We now look at 12 crystals that contain scandium. Their density of states near the Fermi level and mean nearest-neighbour distance, as given below, come from LDA calculations carried out in CP2K.

\begin{tabular}{lrrr}
\hline
crystal & structure & DOS within 0.2 eV of the Fermi level (states/eV per atom) & mean nearest-neighbour distance (Å) \\
\hline
ScB2 & P6/mmm & 0.30 & 2.021 \\
ScNi2Si2 & I4/mmm & 0.70 & 2.354 \\
Sc6GaBiC2 & P4/mmm & 0.47 & 2.386 \\
Sc3InC & Pm-3m & 0.16 & 2.412 \\
ScCuAsCl & R3m & 0.88 & 2.421 \\
Sc2AlP3 & P-6m2 & 0.19 & 2.578 \\
ScCuAs2 & P4/nmm & 0.28 & 2.580 \\
ScIn2SbP2 & P-6m2 & 0.40 & 2.647 \\
ScIn2BiP2 & P-6m2 & 0.57 & 2.680 \\
ScAl2 & cubic Laves & 0.60 & 2.774 \\
Sc2GeTe4 & R-3m & 1.00 & 2.777 \\
Sc2Te2Se & R-3m & 0.14 & 2.783 \\
\hline
\end{tabular}

Sc2GeTe4 has the highest density of states near the Fermi level of the table, 1.00 states/eV per atom. At the other end is Sc2Te2Se, with 0.14 states/eV per atom. The density of states near the Fermi level does not follow the mean nearest-neighbour distance in any clear way across this table. ScAl2 and Sc2Te2Se have nearly the same mean nearest-neighbour distance (2.774 Å and 2.783 Å), yet their values of density of states near the Fermi level differ clearly: 0.60 states/eV per atom against 0.14 states/eV per atom.